**A survey of mean nearest-neighbour distance and density of states near the Fermi level in crystals that contain copper**

For 14 crystals that contain copper we collect here the mean nearest-neighbour distance and density of states near the Fermi level, obtained from calculations with PBE in GPAW 26.7.0. It should be kept in mind that the mean atomic mass follows from the formula alone and is not a computed result.

| crystal | mean atomic mass (u) | mean nearest-neighbour distance (Å) | DOS within 0.2 eV of the Fermi level (states/eV per atom) |
|---|---|---|---|
| CuSn (P4/mmm) | 91.1 | 2.9290 | 0.39 |
| In4CuAg (I422) | 105.1 | 2.8810 | 0.41 |
| Al3Cu2 (P-3m1) | 41.6 | 2.4819 | 0.28 |
| CuAuSn (I4/mmm) | 126.4 | 2.7207 | 0.31 |
| Cu3Au3Sn2 (R-3m) | 127.4 | 2.7718 | 0.26 |
| Al2CuIr (P3m1) | 77.4 | 2.5417 | 0.41 |
| AlCuMo2 (P4/mmm) | 70.6 | 2.6269 | 0.50 |
| CuSn (R-3m) | 91.1 | 2.7786 | 0.38 |
| ZrInCuBi (P4/nmm) | 119.6 | 2.8843 | 0.44 |
| Al2Cu (I4/mcm) | 39.2 | 2.5420 | 0.35 |
| ZnCuS2 (Pmc2_1) | 48.3 | 2.2947 | 0.67 |
| Al5Ni2Cu3 (P4/mmm) | 44.3 | 2.5363 | 0.23 |
| TiNbCu2 (Pmm2) | 67.0 | 2.7044 | 0.74 |
| CuRh (WC type) | 83.2 | 2.6614 | 1.35 |

The density of states near the Fermi level spans a range from 0.23 states/eV per atom for Al5Ni2Cu3 to 1.35 states/eV per atom for CuRh. In this table, the density of states near the Fermi level and the mean nearest-neighbour distance show no clear relation to each other.